For 8 point defects in crystals that contain germanium, the maximum shift of a host atom, outward shift of the neighbours and gap between filled and empty levels were calculated with PBEsol, using GPAW, and are collected in the table below.

```json
[
  {"crystal": "HfSiGe4N8", "crystal structure": "C2/m", "defect": "Ge vacancy (6-fold site), cell of 27 atoms", "max. shift of a host atom (Å)": 0.83, "mean outward shift of neighbours (Å)": 0.4, "gap between filled and empty levels (eV)": 1.23},
  {"crystal": "Ge2SeS", "crystal structure": "–", "defect": "Se-on-Ge antisite (next to 2 S and 1 Se), sheet, cell of 32 atoms", "max. shift of a host atom (Å)": 0.51, "mean outward shift of neighbours (Å)": 0.1, "gap between filled and empty levels (eV)": 0.44},
  {"crystal": "Ge3SnO8", "crystal structure": "P2", "defect": "Ge vacancy (site 1 of 3), cell of 23 atoms", "max. shift of a host atom (Å)": 0.22, "mean outward shift of neighbours (Å)": 0.1, "gap between filled and empty levels (eV)": 0.06},
  {"crystal": "SiGe3", "crystal structure": "Imm2", "defect": "Si-on-Ge antisite (next to 2 Ge and 2 Si), cell of 32 atoms", "max. shift of a host atom (Å)": 0.04, "mean outward shift of neighbours (Å)": 0.0, "gap between filled and empty levels (eV)": 0.05},
  {"crystal": "SiGe2", "crystal structure": "P3m1", "defect": "Ge vacancy (site 8 of 8), cell of 35 atoms", "max. shift of a host atom (Å)": 0.48, "mean outward shift of neighbours (Å)": -0.4, "gap between filled and empty levels (eV)": 0.00},
  {"crystal": "Ge3PbTe4", "crystal structure": "Cm", "defect": "Pb-on-Te antisite (site 2 of 3), cell of 24 atoms", "max. shift of a host atom (Å)": 0.13, "mean outward shift of neighbours (Å)": 0.0, "gap between filled and empty levels (eV)": 0.00},
  {"crystal": "SrGe2", "crystal structure": "CdI2 type", "defect": "Ge vacancy, cell of 26 atoms", "max. shift of a host atom (Å)": 0.44, "mean outward shift of neighbours (Å)": -0.4, "gap between filled and empty levels (eV)": 0.00},
  {"crystal": "TiPtGe", "crystal structure": "I-4m2", "defect": "Ge vacancy, +0.8% biaxial strain in the (001) plane, cell of 23 atoms", "max. shift of a host atom (Å)": 0.04, "mean outward shift of neighbours (Å)": 0.0, "gap between filled and empty levels (eV)": 0.00}
]
```

The gap between filled and empty levels mostly follows the outward shift of the neighbours: crystals with a larger outward shift of the neighbours generally show a larger gap between filled and empty levels.